Calculated densities of states near the Fermi level of crystals that contain platinum

Listed below are 8 crystals that contain platinum with their densities of states near the Fermi level, calculated in the unnamed code at the r2SCAN level. Before these calculations, all structures had been relaxed with PBEsol. The mean atomic mass is taken from the formula, not calculated.

| crystal | structure | DOS within 0.2 eV of the Fermi level (states/eV per atom) | mean atomic mass (u) |
|---|---|---|---|
| PtW | R-3m | 0.80 | 189 |
| ZrPtSi2 | Pmn2_1 | 0.26 | 86 |
| Ni2Pt2Si3Ge | Pm | 0.22 | 83 |
| AuPt | R-3m | 0.52 | 196 |
| Cu4Ag3Pt | R3m | 0.28 | 97 |
| Co3Ni4Pt | P2/m | 0.86 | 76 |
| Pd2Pt2Si3Ge | Pm | 0.25 | 95 |
| Pt2TeSe2S | Cm | 0.21 | 118 |

In the table, the density of states near the Fermi level of Co3Ni4Pt (0.86 states/eV per atom) is the highest, and that of Pt2TeSe2S (0.21 states/eV per atom) the lowest. The density of states near the Fermi level and the mean atomic mass appear unrelated in these data. Averaged over the 3 crystals that contain silicon, the density of states near the Fermi level is 0.24 states/eV per atom. For the remaining crystals it is 0.53 states/eV per atom.